Here we compare 10 crystals that contain cadmium. For each one the table gives the volume per atom, density and band gap. The values come from PBEsol+D3 calculations in GPAW.

```
crystal	volume per atom (Å³)	density (g/cm³)	band gap (eV)
CdSnO2 (P4mm)	16.1	6.8	0.3
CdPbP2 (I-42d)	25.7	6.2	0.0
Cd2SnPbP4 (I-4)	25.0	5.6	0.0
CsCdI2Br (Pmmm)	36.9	5.2	1.3
In2CdS4 (spinel)	22.1	5.0	1.3
MgCdTe2 (I-42d)	32.6	5.0	1.6
CdSnP2 (I-42d)	24.4	5.0	0.5
MgCdSe2 (I-42d)	26.2	4.7	1.6
CdSiP2 (I-42d)	20.5	4.1	1.2
MgCdS2 (P-4m2)	23.0	3.6	2.1
```

The mean band gap is 1.8 eV for the 3 crystals that contain magnesium and 0.7 eV for all others. The table shows a trend. The density is usually lower in crystals whose band gap is larger. An exception is MgCdTe2 against CdSiP2. Its band gap is larger (1.6 eV against 1.2 eV), yet its density is higher (5.0 g/cm³ against 4.1 g/cm³).